## Calculated change in volume per atom and distance to the site's neighbours, point defects in crystals that contain lead

For 17 point defects in crystals that contain lead, the change in volume per atom and distance to the site's neighbours were calculated with PET-OMAD-S in UPET 0.3.1 and collected in the table below.

\begin{tabular}{lrrrr}
\hline
crystal & crystal structure & defect & change in volume (\%) & mean distance to neighbours (Å) \\
\hline
SnPb3S4 & P4/mmm & 6.25\% Bi & 1.56 & 3.05 \\
CaSnPb2 & P4/mmm & 12.5\% Sr & 0.69 & 3.45 \\
La4Pb3 & I-43d & Ag-doped, cell of 28 atoms & -1.02 & 3.31 \\
Sn3Pb3Te4Se2 & C2/m & 11.1\% In & -0.32 & 3.08 \\
Pb2TeSe & R-3m & As-doped, cell of 28 atoms & -0.54 & 2.98 \\
SiSn2Pb & Pmm2 & 12.5\% In & -0.86 & 2.69 \\
In4Sn3Pb & I-42m & As-doped, cell of 32 atoms & -1.61 & 2.90 \\
Si4Ge4PbC & Imm2 & 5\% Sb & 2.63 & 2.58 \\
Mg2Pb & antifluorite & 6.25\% Al & -0.48 & 2.84 \\
Sn4PbSe5 & I4/mmm & 25\% Cu & -4.88 & 2.89 \\
Pt3Pb & Cu3Au type & Cd-doped, cell of 32 atoms & -0.85 & 2.85 \\
ZrTiPb2O6 & P4mm & 8.33\% N & 0.21 & 2.10 \\
SnPbTe2 & Pmma & 25\% In & -1.63 & 3.17 \\
Si11Pb & P3m1 & Al-doped, cell of 48 atoms & 0.59 & 2.42 \\
Li3Pb & Fm-3m & Ag-doped, cell of 32 atoms & -1.35 & 2.83 \\
GeSnPb2 & R3m & 14.3\% Sb & 1.86 & 2.97 \\
Ta3Pb & Pm-3n & 4.17\% Nb & 0.01 & 3.09 \\
\hline
\end{tabular}

At the two ends of the range of change in volume per atom stood Si4Ge4PbC with 5% Sb with 2.63 % and Sn4PbSe5 with 25% Cu with -4.88 %. No clear connection between the change in volume per atom and the distance to the site's neighbours appeared in these data. Of the crystals in the table, 3 contain selenium. Their mean change in volume per atom was -1.91 %, against -0.02 % for the others.